**Mean nearest-neighbour distance and density of crystals with the Heusler structure**

Using the unnamed code at the PBE level, we obtained the mean nearest-neighbour distance and density of 12 crystals with the Heusler structure, as listed below. The column of mean atomic masses follows from the composition alone and required no calculation.

| crystal | mean nearest-neighbour distance (Å) | mean atomic mass (u) | density (g/cm³) |
|---|---|---|---|
| NaSrHg2 | 3.38 | 127.9 | 7.157 |
| LaMgAg2 | 3.15 | 94.7 | 6.541 |
| Ta2HgMo | 2.86 | 164.6 | 15.138 |
| MnPd2Sb | 2.80 | 97.4 | 9.530 |
| NbAlMo2 | 2.75 | 77.9 | 8.046 |
| Ni2AuSn | 2.69 | 108.3 | 12.050 |
| Ni2AgSn | 2.68 | 86.0 | 9.617 |
| MnRh2Ge | 2.63 | 83.3 | 9.877 |
| Ni2CuSn | 2.59 | 74.9 | 9.252 |
| Ti2MnBe | 2.57 | 39.9 | 5.079 |
| TiMnCo2 | 2.53 | 55.2 | 7.352 |
| MnGaCo2 | 2.48 | 60.6 | 8.626 |

Across the table, mean nearest-neighbour distance and mean atomic mass broadly rise together. One departure from this trend involves LaMgAg2 and Ni2AuSn: although the mean nearest-neighbour distance of LaMgAg2 is larger (3.15 Å versus 2.69 Å), its mean atomic mass, 94.7 u, is lower than that of Ni2AuSn, 108.3 u.

Nor does the tendency hold for NbAlMo2 and Ni2AgSn. Here the mean nearest-neighbour distance of NbAlMo2, 2.75 Å, is larger than the 2.68 Å of Ni2AgSn, but the corresponding mean atomic mass values are 77.9 u and 86.0 u, so the mean atomic mass of NbAlMo2 is lower. NaSrHg2 shows the largest mean nearest-neighbour distance in the set, 3.38 Å, and MnGaCo2 the smallest, 2.48 Å. Moving down the group in the series Ni2CuSn 2.59 Å, Ni2AgSn 2.68 Å, Ni2AuSn 2.69 Å, the mean nearest-neighbour distance rises at every step.